Computed lattice parameter a, elastic constant C13 and Poisson's ratio for a set of crystals of space group P-3m1 that contain oxygen

The following table reports calculated lattice parameter a, elastic constant C13 and Poisson's ratio for 6 crystals of space group P-3m1 that contain oxygen, obtained with r2SCAN+rVV10 in the unnamed plane-wave code.

| crystal | a (Å) | C13 (GPa) | Poisson's ratio |
|---|---|---|---|
| AlGaCu2O4 | 2.894 | 103.51 | 0.32 |
| MgH2O2 | 3.134 | 16.70 | 0.20 |
| NiH2O2 | 3.117 | 32.71 | 0.24 |
| FeH2O2 | 3.237 | 31.25 | 0.27 |
| AlInCu2O4 | 3.053 | 113.51 | 0.35 |
| ScAlCu2O4 | 3.017 | 108.32 | 0.34 |

In general, the Poisson's ratio increases with the elastic constant C13, so that a higher elastic constant C13 mostly goes along with a higher Poisson's ratio. This trend is not without exceptions. NiH2O2 has a higher elastic constant C13 than FeH2O2 (32.71 GPa against 31.25 GPa), yet its Poisson's ratio is lower (0.24 against 0.27). Whether all of these crystals can actually be made is not something these calculations can show, and some are known only on paper.